## Defect formation energy and maximum shift of a host atom of point defects in crystals that contain arsenic

Calculations with PET-OMat-S, run in UPET, supply the defect formation energy and maximum shift of a host atom of the 9 point defects in crystals that contain arsenic in the table.

```
crystal       crystal structure                                                      defect  defect formation energy (eV)  max. shift of a host atom (Å)
In4SbAsP2                   R3m  Sb-on-In antisite (next to 1 P and 3 Sb), cell of 32 atoms                         1.014                          0.499
AlGaAsN                    P3m1        As vacancy (next to 3 Al and 1 Ga), cell of 31 atoms                         1.010                          0.488
In3SbAsP                   P3m1                                Sb vacancy, cell of 23 atoms                         1.560                          0.458
K4Na2Al2As3P                 Cm                                Na vacancy, cell of 23 atoms                         1.167                          0.296
Ca4In4SbAs3                 R3m                  Ca vacancy (site 2 of 2), cell of 23 atoms                         2.620                          0.240
Al5AsP4                    Imm2                   P vacancy (site 1 of 2), cell of 29 atoms                         3.914                          0.235
As2Se3                        –    Se-on-As antisite (6-fold site), sheet, cell of 30 atoms                         1.353                          0.069
Rh2As              antifluorite                           Rh interstitial, cell of 25 atoms                         2.965                          0.061
Al8AsP7                    Pmm2            P-on-Al antisite (site 1 of 6), cell of 32 atoms                         2.690                          0.053
```

A higher defect formation energy usually goes with a smaller maximum shift of a host atom, although the trend is not strict. Compare the Ca vacancy in Ca4In4SbAs3 with the Se-on-As antisite in As2Se3: the defect formation energy of the Ca vacancy in Ca4In4SbAs3, 2.620 eV, exceeds that of the Se-on-As antisite in As2Se3, 1.353 eV, yet the maximum shift of a host atom of the Ca vacancy in Ca4In4SbAs3, 0.240 Å, is larger than the 0.069 Å of the Se-on-As antisite in As2Se3. Another pair runs against the tendency. Although the P vacancy in Al5AsP4 shows the higher defect formation energy (3.914 eV, compared with 2.690 eV for the P-on-Al antisite in Al8AsP7), its maximum shift of a host atom of 0.235 Å is larger than that of the P-on-Al antisite in Al8AsP7 (0.053 Å). Of the crystals in the table, 3 contain indium. Their mean maximum shift of a host atom is 0.399 Å, against 0.200 Å for the remainder. At the top of the range in maximum shift of a host atom stands the Sb-on-In antisite in In4SbAsP2 with 0.499 Å. At the bottom stands the P-on-Al antisite in Al8AsP7 with 0.053 Å.

All defects here are neutral. Their energies assume that atoms are exchanged with the pure elements.